Calculations with PBE in VASP 6.6.1 gave the volume per atom and density of 10 crystals of space group P-3m1 that contain copper, which are listed in the table. The mean atomic mass column followed directly from each formula and was not calculated.

| crystal | volume per atom (Å³) | mean atomic mass (u) | density (g/cm³) |
|---|---|---|---|
| Ni3Cu2 | 11.3 | 60.63 | 8.9 |
| Cu4Mo | 14.3 | 70.03 | 8.1 |
| TiCuCl2 | 20.0 | 45.58 | 3.8 |
| Cu4Bi2S | 19.2 | 100.60 | 8.7 |
| Cu | 12.0 | 63.55 | 8.8 |
| NiCu5 | 11.8 | 62.74 | 8.9 |
| Sc3Cu2 | 20.0 | 52.39 | 4.3 |
| CuSn2 | 22.8 | 100.32 | 7.3 |
| Cd2Cu2O | 15.3 | 73.58 | 8.0 |
| Al2Cu | 14.8 | 39.17 | 4.4 |

Where the volume per atom was larger, the density was usually lower. Cu4Bi2S (volume per atom 19.2 Å³, density 8.7 g/cm³) and Al2Cu (volume per atom 14.8 Å³, density 4.4 g/cm³) did not fit: the crystal with the larger volume per atom had the higher density. Cu4Bi2S was denser than Al2Cu even though it had the larger volume per atom. The reason was that its atoms were heavier on average, at 100.60 u against 39.17 u. Density is the mean atomic mass divided by the volume per atom, so the heavier atoms more than offset the extra room.